**Calculated electron affinity, band gap and ionisation energy of sheets that contain sulfur**

Here we present electron affinity, band gap and ionisation energy for 8 sheets that contain sulfur, all calculated with LAK in VASP. Structural relaxation was done separately, with PBE+D3(BJ).

| crystal | form | electron affinity (eV) | band gap (eV) | ionisation energy (eV) |
|---|---|---|---|---|
| SnS2 | single layer | 4.98 | 2.26 | 7.2 |
| HfS2 | 2 layers | 5.07 | 1.74 | 6.8 |
| HfS3 | 2 layers | 4.69 | 1.67 | 6.4 |
| HfSeS | single layer | 4.86 | 1.27 | 6.1 |
| PtS2 | 2 layers | 4.72 | 1.14 | 5.9 |
| MoS2 | turned 180°, S over Mo | 4.26 | 1.40 | 5.7 |
| WS2 | turned 180°, S over W | 3.88 | 1.55 | 5.4 |
| WMoS4 | 3 layers | 4.26 | 1.16 | 5.4 |

The band gap is largest for SnS2 (2.26 eV) and smallest for PtS2 (1.14 eV). Crystals with a higher ionisation energy tend to have a larger band gap as well. The trend does not hold for PtS2 and WS2. Although PtS2 has the higher ionisation energy (5.9 eV versus 5.4 eV), its band gap of 1.14 eV is smaller than the 1.55 eV of WS2.